Here the calculated band gaps are shown for 11 crystals of space group Fm-3m that contain bismuth. The values come from PW91 calculations carried out in FLEUR MaX-R8.1. The crystal structures used here were relaxed beforehand with PBEsol. The mean atomic mass is taken from the formula of each crystal and does not come from the calculations.

```
crystal     mean atomic mass (u)  band gap (eV)
Hg3Bi                      202.7            0.0
In3Bi                      138.4            0.0
Cu3Bi                       99.9            0.0
Cs2CuBiCl6                  75.1            0.9
Na3Bi                       69.5            0.0
CsKBi2O6                    68.6            0.0
RbK2BiCl6                   58.5            3.9
Li3Bi                       57.4            0.4
LuAl2BiO6                   53.4            2.5
LaAl2BiO6                   49.8            2.3
K2NbBiO6                    47.6            0.5
```

As a general tendency, the mean atomic mass and the band gap move in opposite directions: crystals whose mean atomic mass is higher usually have a smaller band gap. This does not hold for RbK2BiCl6 and K2NbBiO6. Although RbK2BiCl6 has the higher mean atomic mass of the two (58.5 u against 47.6 u), its band gap is larger, at 3.9 eV against 0.5 eV. Likewise, Cs2CuBiCl6 has a higher mean atomic mass than CsKBi2O6 (75.1 u and 68.6 u), while its band gap is larger than that of CsKBi2O6 (0.9 eV and 0.0 eV). The crystals RbK2BiCl6 and Li3Bi have nearly the same mean atomic mass, 58.5 u and 57.4 u, but clearly different values of the band gap, 3.9 eV and 0.4 eV. Band gaps calculated with PW91 are usually smaller than measured ones.